I've put the surface energy and ionisation energy of 18 films that contain aluminium into the table below. The figures come from PBEsol calculations run in VASP 6.6.1.

```
crystal            crystal structure    film  surface energy (J/m²)  ionisation energy (eV)
AlGa4P5(11-20)                   R3m   3.8 Å                   0.72                   5.663
Sc2AlIn2N5(010)                 Imm2   6.8 Å                   1.01                   4.200
Al3InBi3As(010)                   Cm  11.1 Å                   0.40                   4.486
CaAlInO4(11-20)                  R3m   5.1 Å                   0.85                   5.110
LiAlH4(110)                    P-43m  11.3 Å                   0.16                   7.006
Al2GaN3(010)                    Imm2   4.7 Å                   2.52                   5.380
AlInO3(10-10)               P6_3/mmc  11.3 Å                   1.09                   5.616
Al2Ga2P3Cl3(100)                  C2  20.5 Å                   0.49                   5.595
GaAlAs2(11-20)                  P3m1   6.0 Å                   0.72                   5.404
Al3P2N(11-20)                   P3m1   7.2 Å                   0.58                   5.548
Al3Ga2InN6(010)                   Cm   4.8 Å                   2.15                   5.696
Al5InAs3P3(010)                   Cm  12.0 Å                   0.84                   5.411
Al4SbAs3(010)                     Cm   6.2 Å                   0.77                   5.234
YAlInN3(11-20)                  P3m1   8.1 Å                   1.80                   3.953
Ga3AlAs4(11-20)                 P3m1   8.0 Å                   0.63                   5.287
AlGa2AsP2(11-20)                P3m1   9.8 Å                   0.84                   5.306
AlGaIn2Sb4(11-20)               P3m1  11.2 Å                   0.41                   4.764
AlInCu2O4(010)                  C2/m   7.6 Å                   0.96                   4.644
```

Of all the crystals here, LiAlH4(110) has the highest ionisation energy (7.006 eV) and YAlInN3(11-20) the lowest (3.953 eV). The surface energy does not follow the ionisation energy in any clear way in this set.